The 12 crystals that contain magnesium in the table below were treated with SCAN in VASP 6.6.1, and their calculated effective hole mass and band gap are listed. The crystal structures used in these calculations had previously been relaxed with PBE. The mean atomic mass is not a calculated quantity but follows directly from the chemical formula.

```
crystal	structure	hole mass (mₑ)	mean atomic mass (u)	band gap (eV)
Mg8ZnCdO10	C2/m	2.0	26.6	3.225
CaMgH4	P2_1/m	1.0	11.4	2.802
MgGeN2	R-3m	0.7	31.2	2.685
Mg4TeSe3	P-43m	0.5	57.7	2.623
MgZnTe2	P-4m2	0.3	86.2	1.858
Mg4ZnTe3S2	R3m	0.4	61.0	1.738
MgMnSe2	P-3m1	0.4	59.3	1.171
Mg2Zn2CdO5	R3m	1.1	37.2	1.019
MgMnO2	Cm	2.6	27.8	0.930
CaMgSO	Pmmm	0.9	28.1	0.904
MgPb2SeS2	Immm	0.2	97.0	0.772
Mg6ZnSnSe8	C2/m	0.6	60.1	0.584
```

Values of the effective hole mass range from 0.2 mₑ for MgPb2SeS2 to 2.6 mₑ for MgMnO2. The effective hole mass broadly decreases as the mean atomic mass increases across the table.

Mg2Zn2CdO5 and CaMgSO depart from this pattern: with 37.2 u against 28.1 u, Mg2Zn2CdO5 has the higher mean atomic mass, yet its effective hole mass of 1.1 mₑ is larger than the 0.9 mₑ found for CaMgSO. Averaged over the 4 crystals that contain oxygen, the effective hole mass is 1.7 mₑ. For the other crystals the mean is 0.5 mₑ. A similar mean atomic mass does not imply a similar effective hole mass: MgMnO2 and CaMgSO, at 27.8 u and 28.1 u, have effective hole masses of 2.6 mₑ and 0.9 mₑ respectively.